## Computed surface energy and minimum direct gap across films that contain indium

Using VASP 6.6.1 and LDA, we calculated the surface energy and minimum direct gap of 8 films that contain indium, and the table that follows lists them for each crystal.

| crystal | crystal structure | film | surface energy (J/m²) | minimum direct gap (eV) |
|---|---|---|---|---|
| ScInN2(100) | C2/m | 13.6 Å | 1.16 | 2.1 |
| InGaZnO4(11-20) | R3m | 4.9 Å | 1.44 | 1.2 |
| Sc3AlInN5(110) | I4mm | 6.6 Å | 1.21 | 1.1 |
| InCuTe2(110) | I-42d | 4.3 Å | 0.41 | 1.0 |
| ScInCu2O4(010) | C2/m | 6.4 Å | 1.13 | 1.0 |
| AlIn3As4(010) | Cm | 6.3 Å | 0.73 | 0.6 |
| GaInAsP(11-20) | R3m | 6.1 Å | 0.73 | 0.5 |
| Al2InBSb4(11-20) | R3m | 10.5 Å | 0.47 | 0.5 |

Grouping the crystals gives the following means for the minimum direct gap: 1.4 eV for the 3 that contain scandium, and 0.8 eV for the remainder. On the whole, the minimum direct gap rises along with the surface energy: where the surface energy is higher, the minimum direct gap is usually larger too. Contrary to this tendency, GaInAsP(11-20) has a higher surface energy than InCuTe2(110) (0.73 J/m² against 0.41 J/m²), while its minimum direct gap is smaller (0.5 eV against 1.0 eV).